# Table of minimum direct gap, electron affinity and ionisation energy for films that contain nitrogen

For 18 films that contain nitrogen, we calculated the minimum direct gap, electron affinity and ionisation energy with HSE06@PBE, using GPAW 26.7.0, and collect the results in the following table. The crystal structures used here had been relaxed beforehand with PBE.

```
crystal             crystal structure                     film  minimum direct gap (eV)  electron affinity (eV)  ionisation energy (eV)
AlN(0001)                           –  15 Å, Al at the surface                      4.4                   1.668                     6.0
GeSnN2(010)                      Ima2                    3.9 Å                      2.1                   3.619                     5.5
GaBPN(11-20)                      R3m                    6.4 Å                      2.1                   3.670                     5.8
CaCN2(11-20)                     R-3m                    7.4 Å                      4.3                   1.399                     5.5
AlIn5N6(10-10)                   P31m                    5.3 Å                      1.2                   4.646                     5.8
MgGeN2(100)                    Pna2_1                    5.6 Å                      2.7                   3.200                     5.8
Ga4In2AsP4N(100)                    –    8 Å, N at the surface                      1.6                   4.030                     5.7
GaN(10-10)                          –  11 Å, Ga at the surface                      2.7                   3.875                     6.5
YN(001)                     rock salt                    9.8 Å                      1.4                   2.511                     3.9
Al2Ga2SbP2N(11-20)                  –    8 Å, N at the surface                      2.0                   3.685                     5.7
Al2GaInN4(11-20)                 P3m1                    4.9 Å                      2.1                   4.053                     6.1
NaGe2N3(110)                   Cmc2_1                   15.1 Å                      3.4                   2.344                     5.5
Al5P4N(100)                      Imm2                    3.7 Å                      3.3                   3.516                     6.4
Al2GaAsN2(100)                   P2_1                   15.5 Å                      2.7                   3.509                     6.0
Y2Si3N4O3(100)                P-42_1m                   11.5 Å                      2.9                   2.492                     5.4
Al2InP2N(010)                       –   12 Å, N at the surface                      1.1                   4.168                     5.2
BaSiN2(001)                      Cmce                    7.7 Å                      2.8                   1.112                     3.8
Ga2InN3(010)                     Imm2                   20.0 Å                      1.6                   4.974                     6.6
```

Looking down the table, one sees that the minimum direct gap mostly runs opposite to the electron affinity: crystals with a larger electron affinity usually have a smaller minimum direct gap. The trend does not hold for GaN(10-10) and YN(001). Although GaN(10-10) has the larger electron affinity of the two (3.875 eV against 2.511 eV), its minimum direct gap is larger than that of YN(001) (2.7 eV against 1.4 eV). The largest minimum direct gap in the table belongs to AlN(0001), with 4.4 eV, and the smallest minimum direct gap to Al2InP2N(010), with 1.1 eV.